For 7 crystals that contain cadmium, PET-OMAD-S calculations in UPET 0.3.1 yield the formation energy, lattice thermal conductivity at 300 K, volume per atom and density shown in the table.

| crystal | structure | formation energy (eV/atom) | lattice thermal conductivity at 300 K (W/(m K)) | volume per atom (Å³) | density (g/cm³) |
|---|---|---|---|---|---|
| MgCd2S3 | P3m1 | -0.894 | 9 | 23.994 | 4.0 |
| MgCd2S3 | I-4m2 | -0.895 | 9 | 23.965 | 4.0 |
| ZnCdSe2 | P3m1 | -0.594 | 4 | 25.191 | 5.5 |
| Zn2CdSeS2 | Cmc2_1 | -0.719 | 8 | 21.871 | 4.9 |
| ZnCdTe2 | P3m1 | -0.371 | 4 | 31.072 | 5.8 |
| HgCdTe2 | P3m1 | -0.253 | 1 | 34.435 | 6.8 |
| CdZnS2 | I-42d | -0.726 | 12 | 21.792 | 4.6 |

The formation energy and the density mostly increase together across the table. HgCdTe2 tops the table in formation energy with -0.253 eV/atom. MgCd2S3 (I-4m2) sits at the bottom with -0.895 eV/atom. Splitting the table, the 4 crystals that contain sulfur give a mean formation energy of -0.808 eV/atom, the remaining ones -0.406 eV/atom.